For 14 crystals that contain antimony, I computed the density, bulk modulus and longitudinal speed of sound with SevenNet at the SevenNet-0 level, and the results are collected in the following table.

| crystal | density (g/cm³) | bulk modulus (GPa) | longitudinal speed of sound (km/s) |
|---|---|---|---|
| Ga3InSb4 (Amm2) | 5.318 | 39 | 3.297 |
| In5Sb3P2 (I-4m2) | 5.147 | 40 | 3.328 |
| AlGaBiSb (Pmm2) | 5.574 | 40 | 3.237 |
| GaSb (zinc blende) | 5.292 | 41 | 3.444 |
| Al2In4Sb5As (P3m1) | 5.005 | 42 | 3.426 |
| Ga4Sb3P (P-43m) | 5.111 | 45 | 3.604 |
| Ga2SbAs (P-4m2) | 5.217 | 46 | 3.651 |
| AlIn3Au2Sb6 (C222) | 6.167 | 46 | 3.029 |
| Al2Ga3Sb4As (Cm) | 4.778 | 46 | 3.845 |
| Zn4Sn4Sb2AsP5 (P1) | 4.914 | 55 | 3.994 |
| Ga5SbAs2P2 (R3m) | 4.814 | 58 | 4.351 |
| TiFeSb (half-Heusler) | 7.252 | 131 | 5.199 |
| Ti6GaBSb (P-6) | 5.615 | 135 | 5.847 |
| TiNi2Sb (P6_3/mmc) | 7.968 | 144 | 4.573 |

As a tendency, the longitudinal speed of sound and the bulk modulus rise together: the crystals whose longitudinal speed of sound is higher are mostly those whose bulk modulus is higher. Compared with AlIn3Au2Sb6, GaSb has a higher longitudinal speed of sound, 3.444 km/s against 3.029 km/s. Its bulk modulus, however, is lower: 41 GPa for GaSb and 46 GPa for AlIn3Au2Sb6. Crystals that contain titanium, of which there are 3, average 137 GPa in bulk modulus, while the others average 45 GPa. The bulk modulus ranges from 39 GPa for Ga3InSb4 to 144 GPa for TiNi2Sb.